I ran LDA calculations in CP2K for 14 crystals of space group P6_3mc, and the table gives their bulk modulus and shear modulus. Unlike the other columns, the mean atomic mass follows from the formula alone and needs no calculation.

| crystal | bulk modulus (GPa) | mean atomic mass (u) | shear modulus (GPa) |
|---|---|---|---|
| ZnHgSe2 | 62.0 | 106.0 | 20 |
| MoTeSe | 50.1 | 100.8 | 36 |
| ZnHgS2 | 72.9 | 82.5 | 24 |
| ZnPbTe2 | 26.5 | 131.9 | 11 |
| CsSnAs | 31.1 | 108.8 | 18 |
| RbSnAs | 31.0 | 93.0 | 19 |
| CaGe2 | 57.9 | 61.8 | 38 |
| SnSe2 | 38.4 | 92.2 | 22 |
| Al2TeSe | 28.7 | 65.1 | 17 |
| SnS2 | 41.8 | 60.9 | 27 |
| HgZnTe2 | 49.5 | 130.3 | 19 |
| SnC | 145.8 | 65.4 | 107 |
| In2TeSe | 26.8 | 109.1 | 13 |
| CaHgSO | 75.5 | 72.2 | 19 |

Crystals with a higher shear modulus mostly have a higher bulk modulus as well. Against this trend, SnS2 has a bulk modulus of 41.8 GPa, which is lower than the 75.5 GPa of CaHgSO, although its shear modulus of 27 GPa is higher than the 19 GPa of CaHgSO. The highest bulk modulus in the table belongs to SnC (145.8 GPa), the lowest to ZnPbTe2 (26.5 GPa).